### Crystals of space group P3m1 that contain nitrogen: formation energy and lattice parameter a

All entries are calculated values: the formation energy and lattice parameter a of 13 crystals of space group P3m1 that contain nitrogen, computed with PW91 using SIESTA.

```json
[
  {"crystal": "AlInB2N4", "formation energy (eV/atom)": -0.5400, "a (Å)": 2.97},
  {"crystal": "InBN2", "formation energy (eV/atom)": -0.0133, "a (Å)": 3.09},
  {"crystal": "HfTiCN", "formation energy (eV/atom)": -1.2972, "a (Å)": 3.11},
  {"crystal": "HfWN", "formation energy (eV/atom)": -0.8095, "a (Å)": 3.15},
  {"crystal": "HfMoN", "formation energy (eV/atom)": -0.9281, "a (Å)": 3.16},
  {"crystal": "Al2GaN3", "formation energy (eV/atom)": -1.2813, "a (Å)": 3.16},
  {"crystal": "HfNbN", "formation energy (eV/atom)": -1.2295, "a (Å)": 3.17},
  {"crystal": "AlIn2BN4", "formation energy (eV/atom)": -0.3295, "a (Å)": 3.24},
  {"crystal": "HfRuN", "formation energy (eV/atom)": -0.6399, "a (Å)": 3.26},
  {"crystal": "MgGeN2", "formation energy (eV/atom)": -0.4996, "a (Å)": 3.27},
  {"crystal": "Ni2BrN", "formation energy (eV/atom)": 0.1545, "a (Å)": 3.29},
  {"crystal": "ScInN2", "formation energy (eV/atom)": -1.0039, "a (Å)": 3.58},
  {"crystal": "AlGaAsN", "formation energy (eV/atom)": -0.3413, "a (Å)": 3.64}
]
```

Among these crystals, AlGaAsN has the largest lattice parameter a (3.64 Å) and AlInB2N4 the smallest lattice parameter a (2.97 Å). No clear relation between formation energy and lattice parameter a is apparent in this table. Separating the 3 crystals that contain boron from the others gives mean lattice parameters a of 3.10 Å and 3.28 Å, respectively. These calculations say nothing about whether all of the crystals can be made, and some exist only on paper.